Here are Young's modulus, density and longitudinal speed of sound for 12 crystals of space group R3m. The calculations used PBEsol and were carried out in GPAW 26.7.0.

```
crystal	Young's modulus (GPa)	density (g/cm³)	longitudinal speed of sound (km/s)
Si6SnPb	100.24	4.35	5.346
InBSbP	117.38	5.40	5.100
Mg2TeS	38.67	3.14	4.485
MnInF3	51.42	4.95	4.231
Zn2TeSe	68.05	5.60	4.053
GeSnTeSe	74.16	6.30	3.682
ZnCdTe2	48.47	5.85	3.461
Cd2TeSe	40.66	5.80	3.385
InCdBiTe	40.11	6.54	2.994
Li3NbTeS3	14.43	2.43	2.753
CsGeBr3	26.77	4.49	2.584
CsGeI3	22.63	4.87	2.392
```

The longitudinal speed of sound ranges from 2.392 km/s for CsGeI3 to 5.346 km/s for Si6SnPb. Where the Young's modulus is higher, the longitudinal speed of sound is usually higher too. GeSnTeSe and Mg2TeS run against this tendency. The Young's modulus of GeSnTeSe is higher, at 74.16 GPa against 38.67 GPa. Yet its longitudinal speed of sound is lower, at 3.682 km/s against 4.485 km/s. For the 3 crystals that contain germanium, the longitudinal speed of sound averages 2.886 km/s. For all others it averages 3.979 km/s.